**Crystals that contain gadolinium: volume per atom, Young's modulus and Poisson's ratio**

Calculations with SevenNet-0, performed in SevenNet, provide the volume per atom, Young's modulus and Poisson's ratio of 12 crystals that contain gadolinium, which are shown in the table.

```
crystal       structure  volume per atom (Å³)  Young's modulus (GPa)  Poisson's ratio
Gd2TiN3            Immm                 13.31                 209.20            0.284
GdY3Ti4O12           Pm                 11.81                 154.94            0.344
GdGa3O6            C2/m                 12.95                 138.26            0.308
GdY2Fe9             R3m                 15.24                  92.37            0.327
Gd3ZnC            Pm-3m                 24.00                  88.48            0.305
LaGdO3             P3m1                 15.55                  79.51            0.387
Gd3TiC            Pm-3m                 25.10                  79.22            0.289
GdSiO              R-3m                 17.64                  76.92            0.330
LaGdCu2O4          C2/m                 17.31                  72.24            0.385
GdCu          CsCl type                 21.60                  57.24            0.358
GdCd2       cubic Laves                 24.80                  38.09            0.355
GdAg          CsCl type                 24.97                  37.87            0.402
```

- The volume per atom ranges from 11.81 Å³ for GdY3Ti4O12 to 25.10 Å³ for Gd3TiC.
- In general, the Young's modulus is lower where the volume per atom is larger, with some exceptions.
- The comparison of Gd3ZnC with LaGdCu2O4 runs against this pattern. Although Gd3ZnC has a larger volume per atom (24.00 Å³ versus 17.31 Å³), its Young's modulus of 88.48 GPa is higher than that of LaGdCu2O4 (72.24 GPa).
- Gd3TiC also departs from the tendency. Its volume per atom of 25.10 Å³ is larger than the 21.60 Å³ of GdCu, yet its Young's modulus, 79.22 GPa, is higher than that of GdCu, which is 57.24 GPa.
- Averaged over the 5 crystals that contain oxygen, the volume per atom is 15.05 Å³. For the remaining crystals the mean is 21.29 Å³.